**Results for point defects in crystals that contain silver: maximum shift of a host atom and density of states near the Fermi level**

The table lists the maximum shift of a host atom and density of states near the Fermi level of 8 point defects in crystals that contain silver, calculated with r2SCAN in VASP.

| crystal | crystal structure | defect | max. shift of a host atom (Å) | DOS within 0.4 eV of the Fermi level (states/eV per atom) |
|---|---|---|---|---|
| AgO | P4_2/mmc | O vacancy, cell of 31 atoms | 0.223 | 0.4 |
| VTlAgF6 | F-43m | Tl vacancy, cell of 35 atoms | 0.138 | 0.4 |
| CdAg | CsCl type | Cd vacancy, cell of 31 atoms | 0.118 | 0.3 |
| Li3Ag | Fm-3m | Li-on-Ag antisite, cell of 32 atoms | 0.080 | 0.4 |
| Li2AlAg | F-43m | Ag-on-Li antisite (next to 4 Al and 4 Li), cell of 32 atoms | 0.040 | 0.3 |
| Ag2AuSn | P4/mmm | Au vacancy, cell of 31 atoms | 0.036 | 0.3 |
| Ag | R-3m | Ag vacancy (site 1 of 2), cell of 26 atoms | 0.034 | 0.2 |
| Li2AgSn | Heusler | Li-on-Sn antisite, cell of 32 atoms | 0.031 | 0.3 |

The largest maximum shift of a host atom in the table belongs to the O vacancy in AgO (0.223 Å), the smallest to the Li-on-Sn antisite in Li2AgSn (0.031 Å). The maximum shift of a host atom generally follows the density of states near the Fermi level: a higher density of states near the Fermi level mostly comes with a larger maximum shift of a host atom. Compare the Li-on-Ag antisite in Li3Ag and the Cd vacancy in CdAg: the density of states near the Fermi level is 0.4 states/eV per atom for the Li-on-Ag antisite in Li3Ag and 0.3 states/eV per atom for the Cd vacancy in CdAg, yet the maximum shift of a host atom of the Li-on-Ag antisite in Li3Ag, 0.080 Å, is smaller than that of the Cd vacancy in CdAg, 0.118 Å. The 3 crystals that contain lithium have a mean maximum shift of a host atom of 0.050 Å, the others a mean of 0.110 Å.